## Calculated minimum direct gap, effective electron mass and effective hole mass of crystals that contain tellurium

The table lists the minimum direct gap, effective electron mass and effective hole mass of 12 crystals that contain tellurium, calculated with r2SCAN in VASP 6.6.1. Prior to these calculations, all structures were relaxed with rev-vdW-DF2. The column for the mean atomic mass is derived from the chemical formula of each crystal.

| crystal | mean atomic mass (u) | minimum direct gap (eV) | electron mass (mₑ) | hole mass (mₑ) |
|---|---|---|---|---|
| ScGeSb3Te7 (P3m1) | 114.7 | 0.397 | 0.20 | 0.09 |
| Ge2SnTeSe2 (P3m1) | 91.6 | 0.451 | 0.33 | 0.11 |
| Pb4TeSeS2 (Pmm2) | 137.4 | 0.615 | 0.29 | 0.26 |
| Sn2Pb2Te3Se (Pm) | 139.2 | 0.685 | 0.19 | 0.22 |
| GeBi2Te4 (R-3m) | 143.0 | 0.725 | 0.13 | 0.09 |
| Mo4Te6SeS (Pm) | 105.0 | 0.927 | 0.57 | 1.79 |
| Sc4PbTe7 (P-3m1) | 106.7 | 1.131 | 0.78 | 0.44 |
| W2TeSe3 (P3m1) | 122.0 | 1.187 | 0.49 | 0.99 |
| Sc4GeTe7 (P-3m1) | 95.5 | 1.193 | 0.65 | 0.38 |
| PbTe (Cmcm) | 167.4 | 1.300 | 0.20 | 0.18 |
| Sc4CdTe7 (P-3m1) | 98.8 | 1.405 | 2.25 | 0.29 |
| TlAgTeO3 (Iba2) | 81.3 | 2.402 | 0.57 | 4.16 |

A tendency is seen for the effective electron mass to be smaller where the mean atomic mass is higher. Against this tendency, the effective electron mass of Sc4PbTe7 (0.78 mₑ) is larger than that of Ge2SnTeSe2 (0.33 mₑ), even though the mean atomic mass of Sc4PbTe7 (106.7 u) is higher than that of Ge2SnTeSe2 (91.6 u). The largest effective electron mass in the table is found for Sc4CdTe7 (2.25 mₑ), the smallest for GeBi2Te4 (0.13 mₑ).